Effective hole mass and minimum direct gap across crystals of space group R3m

For 12 crystals of space group R3m, the effective hole mass and minimum direct gap given below were calculated at the mBJ level using VASP 6.6.1. The structures used here are those obtained from an earlier relaxation with r2SCAN. The mean atomic mass requires no calculation beyond the formula and is given for reference.

| crystal | mean atomic mass (u) | hole mass (mₑ) | minimum direct gap (eV) |
|---|---|---|---|
| ZrTiPb2O6 | 65 | 0.75 | 3.35 |
| LuGe3H3O6 | 38 | 3.65 | 3.18 |
| Sc2In2BN5 | 40 | 0.82 | 2.25 |
| Al3B2P5 | 26 | 0.41 | 2.05 |
| Mg2Zn2CdO5 | 37 | 1.33 | 1.98 |
| ZrSiC2 | 36 | 0.78 | 1.56 |
| NaGeI3 | 95 | 0.23 | 1.39 |
| KGeI3 | 98 | 0.20 | 1.29 |
| TlGeI3 | 132 | 0.20 | 1.20 |
| InAlSb2 | 96 | 0.15 | 1.00 |
| Al2Ga2Sb3As | 79 | 0.17 | 0.96 |
| Al2PN | 25 | 0.42 | 0.39 |

The table shows a tendency for minimum direct gap and effective hole mass to increase together: where the minimum direct gap is larger, the effective hole mass is mostly larger. The tendency does not hold for KGeI3 and Al2PN. Although KGeI3 has a larger minimum direct gap (1.29 eV, against 0.39 eV for Al2PN), its effective hole mass of 0.20 mₑ is smaller than the 0.42 mₑ of Al2PN. A mean minimum direct gap of 2.84 eV is found for the 3 entries that contain oxygen, as against 1.34 eV for the others. The minimum direct gap ranges from 0.39 eV for Al2PN to 3.35 eV for ZrTiPb2O6.